The table lists the Young's modulus, bulk modulus, elastic constant C44 and elastic constant C33 of 11 crystals that contain germanium, calculated with PET-OMAD-S in UPET.

```
crystal    structure  Young's modulus (GPa)  bulk modulus (GPa)  C44 (GPa)  C33 (GPa)
Ge2SnPb          R3m                     47                44.2         15      77.53
BaGeF6          R-3m                     65                54.2         18     119.02
GePb5C4          R3m                     66                72.1         20     105.36
Si3Ge2Sn3        R3m                     76                58.9         26     112.79
Mg2GeSnP4        I-4                     70                62.4         37      80.59
W2Ge3         I4/mmm                    215               197.8         53     347.61
MgAl2GeC        P3m1                     53                89.5         56     125.23
Ta4V6SiGe      P-3m1                    205               188.9         82     327.51
Si4GeC5          R3m                    395               206.1        140     502.66
WMoSi2Ge2       P4mm                    352               192.7        147     430.93
TiMoSiGe       P-6m2                    165               146.6        153     265.52
```

Of all entries, Si4GeC5 reaches the highest bulk modulus (206.1 GPa), while Ge2SnPb stays at the lowest (44.2 GPa). The table shows a tendency for the bulk modulus to increase with the elastic constant C33. BaGeF6 and GePb5C4 go against this tendency: BaGeF6 has the higher elastic constant C33 (119.02 GPa against 105.36 GPa), yet its bulk modulus is lower (54.2 GPa against 72.1 GPa). Averaged over the 3 crystals that contain tin, the bulk modulus is 55.2 GPa. The remaining crystals average 143.5 GPa. These results say nothing about whether every crystal here can actually be made. Some are known only from calculations.